Computed values: mean nearest-neighbour distance, formation energy and density of states near the Fermi level of crystals that contain titanium

The table covers 11 crystals that contain titanium. Its columns give the mean nearest-neighbour distance, formation energy and density of states near the Fermi level, computed with PBEsol in the unnamed plane-wave code.

```
crystal            mean nearest-neighbour distance (Å)  formation energy (eV/atom)  DOS within 0.2 eV of the Fermi level (states/eV per atom)
TiB (Pnma)                                      2.0692                       −0.89                                                       0.50
TiTaNb2N4 (P3m1)                                2.1641                       −1.45                                                       0.26
TiTlCuN2 (P-4m2)                                2.1691                       −0.33                                                       0.22
Hf3TiN4 (Cmmm)                                  2.2085                       −1.87                                                       0.37
TiTaMoP3 (P3m1)                                 2.4643                       −0.98                                                       0.38
TiNbSi (P3m1)                                   2.5306                       −0.12                                                       0.74
TiCo3Rh3Mo (P4mm)                               2.5372                       −0.32                                                       0.79
Ti2SiGe (Pmmm)                                  2.6147                       −0.57                                                       0.58
Ti2Ga3 (P4/m)                                   2.6263                       −0.52                                                       0.54
TiSnTe (P3m1)                                   2.7539                       −0.34                                                       0.62
TiSn (NiAs type)                                2.7825                       −0.15                                                       0.73
```

TiSn has the largest mean nearest-neighbour distance in the table, at 2.7825 Å. TiB has the smallest mean nearest-neighbour distance, at 2.0692 Å. Crystals with a larger mean nearest-neighbour distance tend to have a higher density of states near the Fermi level as well. The rule is not strict. Ti2Ga3 and TiNbSi break the pattern. With 2.6263 Å against 2.5306 Å, Ti2Ga3 has the larger mean nearest-neighbour distance. Its density of states near the Fermi level of 0.54 states/eV per atom is lower than the 0.74 states/eV per atom of TiNbSi. Bear in mind that some of these crystals exist only on paper. Calculations of this kind cannot show which ones can be made.